# Crystals that contain nitrogen: density, formation energy and mean nearest-neighbour distance

Below are the density, formation energy and mean nearest-neighbour distance of 11 crystals that contain nitrogen, as calculated using PBEsol in VASP. The mean atomic mass column comes from the formula alone and involves no calculation.

```
crystal	density (g/cm³)	mean atomic mass (u)	formation energy (eV/atom)	mean nearest-neighbour distance (Å)
Ta2W2C3N (Fmm2)	15.2	97.5	-0.5063	2.20
Y3Te3N (P-62m)	5.8	94.8	-1.4332	2.56
HfMo2N3 (P-6m2)	11.0	68.7	-0.8982	2.19
Zr2TaNbN4 (Cm)	9.6	64.0	-1.6079	2.21
CaScTlN2 (R3m)	6.8	63.5	-0.9153	2.26
TiSn2N2O (I4/mmm)	6.9	54.9	-0.7587	2.12
HfTiV2C2N2 (P4/mmm)	8.0	47.5	-1.0438	2.06
Sc5In3N8 (P3m1)	5.1	42.6	-1.1668	2.15
YSc2GaN4 (Imm2)	5.4	38.1	-1.4606	2.14
AlGa4BN6 (P3m1)	5.4	33.4	-0.7072	1.83
Sc5NiN6 (P-3m1)	4.8	30.6	-1.6340	2.18
```

The largest mean nearest-neighbour distance belongs to Y3Te3N (2.56 Å) and the smallest to AlGa4BN6 (1.83 Å). On the whole, crystals with a higher mean atomic mass also have a larger mean nearest-neighbour distance. Compare HfTiV2C2N2 with Sc5NiN6: mean atomic mass 47.5 u against 30.6 u, mean nearest-neighbour distance 2.06 Å against 2.18 Å. Here the higher mean atomic mass comes with a smaller mean nearest-neighbour distance, contrary to the tendency.